The table below lists the volume per atom, formation energy, density and density of states near the Fermi level of 8 crystals of space group P2/m, all calculated with PBE in the unnamed plane-wave code. PBE usually gives volumes slightly larger than measured, and so densities slightly too low.

| crystal | volume per atom (Å³) | formation energy (eV/atom) | density (g/cm³) | DOS within 0.2 eV of the Fermi level (states/eV per atom) |
|---|---|---|---|---|
| NaCr2S4 | 20.10 | -0.80 | 3.013 | 0.71 |
| Cu3PtSn4 | 19.79 | -0.17 | 9.025 | 0.36 |
| NaW2S4 | 19.61 | -0.63 | 6.279 | 0.62 |
| Ge3C | 18.29 | 0.52 | 5.218 | 0.16 |
| TiTaAl2 | 17.03 | -0.13 | 6.894 | 0.90 |
| TiTaPt2Si4 | 15.26 | -0.52 | 9.947 | 0.42 |
| Fe2NiPt | 12.79 | -0.07 | 11.866 | 0.88 |
| WMoN | 12.16 | -0.17 | 13.378 | 0.56 |

On the whole, the volume per atom decreases as the density increases. A case that runs against it is Cu3PtSn4, whose density of 9.025 g/cm³ exceeds the 5.218 g/cm³ of Ge3C, while its volume per atom of 19.79 Å³ is larger than the value for Ge3C, 18.29 Å³. Comparing Cu3PtSn4 with Ge3C, we find that Cu3PtSn4 has the larger volume per atom but also the heavier atoms on average (107.57 u against 57.48 u). The heavier atoms explain why Cu3PtSn4 is denser. Of the crystals in the table, WMoN has the highest density, 13.378 g/cm³, and NaCr2S4 the lowest, 3.013 g/cm³. Averaged over the 3 crystals that contain platinum, the density is 10.279 g/cm³, against 6.956 g/cm³ for the remaining crystals.